**Results for crystals of two elements: longitudinal speed of sound, volume per atom and transverse speed of sound**

The table below lists longitudinal speed of sound, volume per atom and transverse speed of sound for 8 crystals of two elements. All values were calculated with EAM in LAMMPS 22 Jul 2025.

```json
[
  {"crystal": "NiPd (WC type)", "longitudinal speed of sound (km/s)": 4.54, "volume per atom (Å³)": 13.3, "transverse speed of sound (km/s)": 2.103},
  {"crystal": "CoPt3 (Cu3Au type)", "longitudinal speed of sound (km/s)": 4.51, "volume per atom (Å³)": 13.9, "transverse speed of sound (km/s)": 2.053},
  {"crystal": "CuAg (P4/mmm)", "longitudinal speed of sound (km/s)": 4.53, "volume per atom (Å³)": 14.6, "transverse speed of sound (km/s)": 2.178},
  {"crystal": "Pd2Pt3 (C2/m)", "longitudinal speed of sound (km/s)": 4.52, "volume per atom (Å³)": 14.8, "transverse speed of sound (km/s)": 1.909},
  {"crystal": "AgPd3 (Cmmm)", "longitudinal speed of sound (km/s)": 4.43, "volume per atom (Å³)": 15.2, "transverse speed of sound (km/s)": 1.923},
  {"crystal": "WMo (P4/mmm)", "longitudinal speed of sound (km/s)": 5.68, "volume per atom (Å³)": 15.8, "transverse speed of sound (km/s)": 3.073},
  {"crystal": "WMo (P4/nmm)", "longitudinal speed of sound (km/s)": 5.69, "volume per atom (Å³)": 15.8, "transverse speed of sound (km/s)": 3.072},
  {"crystal": "Ti3Mo2 (R-3m)", "longitudinal speed of sound (km/s)": 5.95, "volume per atom (Å³)": 16.8, "transverse speed of sound (km/s)": 3.192}
]
```

Ti3Mo2 has the highest transverse speed of sound in the table, at 3.192 km/s. Pd2Pt3 has the lowest, at 1.909 km/s. Sorting by longitudinal speed of sound roughly sorts by transverse speed of sound too. A higher longitudinal speed of sound mostly means a higher transverse speed of sound. Compare NiPd and CuAg. Longitudinal speed of sound: 4.54 km/s and 4.53 km/s. Transverse speed of sound: 2.103 km/s and 2.178 km/s. So NiPd has the higher longitudinal speed of sound but the lower transverse speed of sound. The 3 crystals that contain molybdenum have a mean transverse speed of sound of 3.112 km/s. The others average 2.033 km/s.